Computed distance to the site's neighbours, change in volume per atom and maximum gap near the Fermi level for selected sulfur-doped crystals

In the table, 8 sulfur-doped crystals appear with their distance to the site's neighbours, change in volume per atom and maximum gap near the Fermi level. Each value was calculated with PBE in Quantum ESPRESSO 7.5.

```
crystal      crystal structure                                                            defect  mean distance to neighbours (Å)  change in volume (%)  max. gap near the Fermi level (eV)
Al5SbAs4                   R3m                                         S-doped, cell of 30 atoms                            2.501                −0.241                               0.246
NbN                     I4_1md                                         S-doped, cell of 36 atoms                            2.361                 2.392                               0.269
AgCl                 rock salt                                         S-doped, cell of 32 atoms                            2.553                 0.847                               0.828
Mg2BeCd2Te5                R3m                                         S-doped, cell of 30 atoms                            2.525                −2.626                               1.258
ZrTiO4                  Pmc2_1                                         S-doped, cell of 24 atoms                            2.456                −3.321                               2.189
ZrO2                    P2_1/c                                         S-doped, cell of 24 atoms                            2.584                 4.395                               3.224
Ca3PbF8                   Cmmm                                         S-doped, cell of 24 atoms                            2.910                 6.619                               3.483
RbCl                      R-3m  S-doped, +1% biaxial strain in the (111) plane, cell of 32 atoms                            3.504                 0.314                               3.633
```

The table showed a tendency for the distance to the site's neighbours to be larger in crystals whose maximum gap near the Fermi level was larger. Comparing S-doped ZrTiO4 with S-doped AgCl gave a counterexample. The maximum gap near the Fermi level of S-doped ZrTiO4, 2.189 eV, was larger than that of S-doped AgCl, 0.828 eV, whereas its distance to the site's neighbours, 2.456 Å, was smaller than the 2.553 Å found for S-doped AgCl. Reading down the column, we found the largest distance to the site's neighbours for S-doped RbCl (3.504 Å) and the smallest distance to the site's neighbours for S-doped NbN (2.361 Å).